### Calculated density and mean nearest-neighbour distance of crystals that contain hafnium

We ran CHGNet 0.3.0+D3(BJ) calculations in the chgnet package on 17 crystals that contain hafnium and collected their density and mean nearest-neighbour distance in the table below. No calculation is needed for the mean atomic mass: it follows from the chemical formula.

| crystal | structure | density (g/cm³) | mean nearest-neighbour distance (Å) | mean atomic mass (u) |
|---|---|---|---|---|
| ZrHfSi2O8 | Pm | 5.80 | 1.7417 | 38 |
| ZrHfW2O10 | P1 | 7.51 | 1.8964 | 57 |
| CaHfAl2O6 | R32 | 6.21 | 1.9357 | 37 |
| HfTi3O8 | C2/m | 5.67 | 1.9728 | 38 |
| HfO2 | Pca2_1 | 10.50 | 2.0583 | 70 |
| ZrHfO4 | P2_1/m | 8.19 | 2.0676 | 56 |
| ZrHfO4 | Pmmn | 8.21 | 2.0772 | 56 |
| ZrHfMo2O8 | P2/m | 7.61 | 2.1705 | 49 |
| HfS3 | P2_1/m | 5.85 | 2.3381 | 69 |
| HfS2 | P4_2/nmc | 6.81 | 2.4844 | 81 |
| ZrHf2S6 | R-3 | 5.33 | 2.5360 | 71 |
| HfSnS4 | P-3m1 | 5.38 | 2.5575 | 71 |
| HfSeS | P3m1 | 7.09 | 2.5700 | 97 |
| ZrHf3Si4S4 | I4mm | 7.30 | 2.5813 | 72 |
| HfSnSe4 | P-3m1 | 6.98 | 2.6931 | 102 |
| HfSn3Se8 | P-3m1 | 6.54 | 2.6961 | 97 |
| HfSn3Te8 | P-3m1 | 7.16 | 2.9177 | 130 |

The mean nearest-neighbour distance and the mean atomic mass mostly rise together here, with a few crystals out of step. An exception to watch for is ZrHfMo2O8. Its mean nearest-neighbour distance of 2.1705 Å is above the 1.8964 Å of ZrHfW2O10, and still its mean atomic mass (49 u) is lower than that of ZrHfW2O10 (57 u). Of all the entries, HfSn3Te8 has the largest mean nearest-neighbour distance, at 2.9177 Å, and ZrHfSi2O8 has the smallest, at 1.7417 Å.